Here we collect 7 crystals of two elements and their elastic constant C13 and birefringence. Every value was calculated with PBEsol, using VASP.

```
crystal  structure  C13 (GPa)  birefringence, extraordinary less ordinary index
Ge3N4       P6_3/m      93.48                                             0.028
MgSe      wurtzite      35.73                                             0.030
BeSe      wurtzite      31.73                                             0.032
MgTe      wurtzite      26.29                                             0.028
RbCl     CsCl type      14.60                                             0.000
SiS2        P3_221      14.46                                             0.165
CsCl     CsCl type      12.61                                             0.000
```

Sorting by birefringence does not bring the elastic constant C13 into any recognisable order.